A survey of fluorine-doped crystals by calculated change in volume per atom and distance to the site's neighbours

In what follows, 17 fluorine-doped crystals are compared by their change in volume per atom and distance to the site's neighbours, all calculated with PBEsol in VASP 6.6.1.

| crystal | crystal structure | defect | change in volume (%) | mean distance to neighbours (Å) |
|---|---|---|---|---|
| BN | zinc blende | F-doped, cell of 32 atoms | 2.580 | 1.85 |
| SiGeO4 | Cmmm | F-doped, cell of 24 atoms | 4.406 | 2.05 |
| LiTaO3 | Cmcm | F-doped, cell of 30 atoms | 0.195 | 2.06 |
| TiO2 | P4_2/mnm | F-doped, −1.2% biaxial strain in the (001) plane, cell of 24 atoms | 0.603 | 2.11 |
| ZnCr2O4 | spinel | F-doped, cell of 28 atoms | 0.900 | 2.12 |
| LaNbO4 | C2/c | F-doped, cell of 24 atoms | -0.055 | 2.14 |
| Ag2O | Pn-3m | F-doped, cell of 24 atoms | 3.124 | 2.20 |
| Mg3ZnO4 | Pmm2 | F-doped, cell of 32 atoms | 2.213 | 2.20 |
| ZrO2 | P2_1/c | F-doped, cell of 24 atoms | 0.701 | 2.20 |
| HfTi3O8 | Pm | F-doped, cell of 24 atoms | 1.517 | 2.21 |
| ZnCuO2 | P3m1 | F-doped, cell of 36 atoms | 1.311 | 2.21 |
| MgZnO2 | Pmmn | F-doped, −2% biaxial strain in the (010) plane, cell of 32 atoms | 1.965 | 2.21 |
| Zn2Al3InO8 | Cm | F-doped, cell of 28 atoms | 2.271 | 2.24 |
| BaSr2Hf3O9 | P4/mmm | F-doped, cell of 30 atoms | 0.657 | 2.24 |
| Ti2CN | R-3m | F-doped, cell of 28 atoms | 1.466 | 2.28 |
| HfC | I4/mmm | F-doped, +1% biaxial strain in the (001) plane, cell of 32 atoms | 0.274 | 2.44 |
| Hf2Nb2PC2N | I4/mmm | F-doped, cell of 32 atoms | 1.520 | 2.50 |

The change in volume per atom ranges from -0.055 % for F-doped LaNbO4 to 4.406 % for F-doped SiGeO4. Within this set, knowing the distance to the site's neighbours gives no clear indication of the change in volume per atom. Despite almost equal distances to the site's neighbours, 2.20 Å for F-doped Ag2O and 2.21 Å for F-doped ZnCuO2, the two differ clearly in change in volume per atom: 3.124 % against 1.311 %.